Computed refractive index, birefringence and band gap for a set of crystals that contain potassium

In this example, 7 crystals that contain potassium are compared. Their refractive index, birefringence and band gap were calculated with LDA, using Quantum ESPRESSO. The crystal structures used here had been relaxed beforehand with a different method, PBEsol. It should be kept in mind that the mean atomic mass follows from the formula and is not a result of the calculations.

```
crystal    structure  mean atomic mass (u)  long-wavelength refractive index  birefringence, extraordinary less ordinary index  band gap (eV)
CsKCd2Cl6      Fm-3m                 60.95                              1.89                                              0.00            1.5
KCl        rock salt                 37.27                              1.56                                              0.00            4.8
KH         rock salt                 20.05                              1.71                                              0.00            3.1
CsKH2F4         I422                 31.25                              1.43                                             -0.01            6.2
K2ICl         P4/mmm                 60.14                              1.64                                             -0.01            4.0
CsKHCl          P4mm                 52.12                              1.64                                             -0.04            2.6
KNbO3            R3m                 36.00                              2.35                                             -0.09            2.1
```

As a rule, crystals with a higher refractive index are seen to have a smaller band gap, although there are exceptions. The trend does not hold everywhere. Compared with CsKHCl, KH has a higher refractive index (1.71 against 1.64), but its band gap is larger (3.1 eV against 2.6 eV). The smallest band gap in this set, 1.5 eV, belongs to CsKCd2Cl6, and the largest band gap, 6.2 eV, belongs to CsKH2F4.